Longitudinal speed of sound, Poisson's ratio and Young's modulus across crystals with the zinc-blende structure

Take 12 crystals with the zinc-blende structure. Their longitudinal speed of sound, Poisson's ratio and Young's modulus were worked out with CHGNet 0.3.0 in the chgnet package, and that is what the table shows. The mean atomic mass is just the formula worked out, not something the calculations produce.

\begin{tabular}{lrrrr}
\hline
crystal & longitudinal speed of sound (km/s) & Poisson's ratio & Young's modulus (GPa) & mean atomic mass (u) \\
\hline
CdSe & 3.58 & 0.375 & 37.5 & 95.7 \\
BAs & 5.15 & 0.404 & 60.2 & 42.9 \\
MgTe & 4.20 & 0.454 & 15.8 & 76.0 \\
ZnS & 4.39 & 0.372 & 43.1 & 48.7 \\
HgS & 3.30 & 0.391 & 38.7 & 116.3 \\
InAs & 2.96 & 0.383 & 24.6 & 94.9 \\
GaSb & 2.85 & 0.430 & 15.2 & 95.7 \\
HgSe & 2.52 & 0.476 & 6.3 & 139.8 \\
CdS & 3.26 & 0.436 & 15.9 & 72.2 \\
AlAs & 4.23 & 0.451 & 16.8 & 51.0 \\
TlAs & 2.16 & 0.463 & 7.0 & 139.7 \\
SiSn & 4.64 & 0.422 & 36.4 & 73.4 \\
\hline
\end{tabular}

If you sort by Poisson's ratio, the Young's moduli tend to drop as you go, so a higher Poisson's ratio mostly goes with a lower Young's modulus. An exception is BAs: its Poisson's ratio is higher than that of CdSe (0.404 against 0.375), yet its Young's modulus is higher (60.2 GPa against 37.5 GPa). Comparing AlAs with GaSb gives another case that breaks the pattern, since AlAs has the higher Poisson's ratio, 0.451 compared with 0.430, and yet its Young's modulus of 16.8 GPa is higher than the 15.2 GPa of GaSb.